The following table holds the mean nearest-neighbour distance and density of states near the Fermi level of 13 crystals that contain gold. All values come from calculations with PBEsol in GPAW 26.7.0.

| crystal | structure | mean nearest-neighbour distance (Å) | DOS within 0.2 eV of the Fermi level (states/eV per atom) |
|---|---|---|---|
| LuAu2B2C | I4/mmm | 1.95 | 0.22 |
| V3Au | Pm-3n | 2.48 | 1.78 |
| Cu3AuGe4 | P2/m | 2.49 | 0.33 |
| In4Cu3Au | P2/m | 2.60 | 0.41 |
| InCoAuBi | Pmn2_1 | 2.64 | 0.59 |
| CuAuSn2 | Imm2 | 2.64 | 0.31 |
| NiAuSnBi | P3m1 | 2.65 | 0.46 |
| Mg3Au | P6_3/mmc | 2.73 | 0.30 |
| In2Ag2Au | Aea2 | 2.74 | 0.41 |
| AuBiTe4 | P2/m | 2.83 | 0.39 |
| InAg7AuBi | Pm | 2.86 | 0.29 |
| Mg6CuAu | P4/mmm | 2.94 | 0.34 |
| LiInAuSn | F-43m | 2.96 | 0.45 |

We find no clear connection between the mean nearest-neighbour distance and the density of states near the Fermi level here.